Below are maximum shift of a host atom and defect formation energy for 8 point defects in crystals that contain antimony. Every value comes from PET-OMat-S calculations done in UPET 0.3.1.

```
crystal     crystal structure                                             defect  max. shift of a host atom (Å)  defect formation energy (eV)
In4SbAsP2                 R3m                Sb-on-As antisite, cell of 32 atoms                           0.13                           0.4
AlGa2InSb4                R3m                  Al interstitial, cell of 33 atoms                           2.71                           1.0
In6Sb5As                 P3m1  Sb-on-In antisite (site 6 of 6), cell of 36 atoms                           0.16                           1.2
SrCd2SbP                 P3m1  Sb-on-Cd antisite (4-fold site), cell of 30 atoms                           0.21                           1.4
In2SbAs                   R3m  In-on-As antisite (site 1 of 2), cell of 32 atoms                           0.15                           1.5
Ga3SbP2                 I-4m2                 Ga-on-P antisite, cell of 30 atoms                           0.13                           1.7
Al3In2Sb5                 R3m  Al-on-Sb antisite (site 5 of 5), cell of 30 atoms                           0.24                           2.0
Al2GaSbAs2               P3m1                       Ga vacancy, cell of 23 atoms                           0.47                           2.8
```

Across these crystals, defect formation energy and maximum shift of a host atom do not follow each other in any evident way. Those that contain aluminium, 3 in number, average a maximum shift of a host atom of 1.14 Å. For the other crystals the mean is 0.16 Å.

The defects are neutral, and their energies are for atoms exchanged with the pure elements.